Here we collect 15 crystals of four elements. For each one the table gives the mean nearest-neighbour distance and elastic constant C33, calculated with PET-MAD-S 1.6 using UPET.

```
crystal      structure  mean nearest-neighbour distance (Å)  C33 (GPa)
Rb2CdPbBr6      P4/mmm                                3.004         48
Cd2SnPb2S5         R3m                                2.826         94
MgCdHgTe3         P3m1                                2.818         61
La4ZnHgSe8         I-4                                2.721         74
Hg4Te2SeS         P3m1                                2.697         71
K6NbPSe8            R3                                2.679         28
MgBeCd2Te4        P3m1                                2.678         82
Zn2Cd2Te3Se        R3m                                2.626         81
CaZn2SbP          P3m1                                2.621        101
GaAgTeSe          P3m1                                2.494         84
ZrHfSiN            R3m                                2.382        329
Ga2CuPS2         I-4m2                                2.313        107
LaCuPCl            R3m                                2.308         76
Rb2CaZnF6       P4/mmm                                2.252        127
VInSi2O8         I-4m2                                1.695        451
```

On the whole, a higher elastic constant C33 goes with a smaller mean nearest-neighbour distance in this table. Expect some exceptions. Not every pair follows this. For Cd2SnPb2S5 the elastic constant C33 is 94 GPa and the mean nearest-neighbour distance is 2.826 Å. For K6NbPSe8 they are 28 GPa and 2.679 Å. So the higher elastic constant C33 here comes with the larger mean nearest-neighbour distance. The mean nearest-neighbour distance ranges from 1.695 Å for VInSi2O8 up to 3.004 Å for Rb2CdPbBr6.